# Computed Poisson's ratio, lattice parameter a, Young's modulus and bulk modulus of selected crystals of space group P6_3/mmc

We calculated the Poisson's ratio, lattice parameter a, Young's modulus and bulk modulus of 6 crystals of space group P6_3/mmc with LDA, using Quantum ESPRESSO 7.5. The results are collected in the table.

| crystal | Poisson's ratio | a (Å) | Young's modulus (GPa) | bulk modulus (GPa) |
|---|---|---|---|---|
| AlInO3 | 0.3038 | 3.223 | 250.80 | 213.0 |
| ScN | 0.3174 | 3.660 | 195.35 | 178.3 |
| GaInO3 | 0.3249 | 3.293 | 214.07 | 203.8 |
| ScInO3 | 0.3398 | 3.393 | 173.27 | 180.2 |
| NaF | 0.3665 | 3.810 | 38.33 | 47.9 |
| InCuO2 | 0.3757 | 3.259 | 107.37 | 144.0 |

In most cases, the crystals with a higher bulk modulus are also those with a higher Young's modulus. One exception is ScInO3. Its bulk modulus is higher than that of ScN (180.2 GPa against 178.3 GPa), and still its Young's modulus, at 173.27 GPa, is lower than that of ScN, at 195.35 GPa. Of the crystals in the table, AlInO3 has the highest bulk modulus (213.0 GPa) and NaF the lowest (47.9 GPa).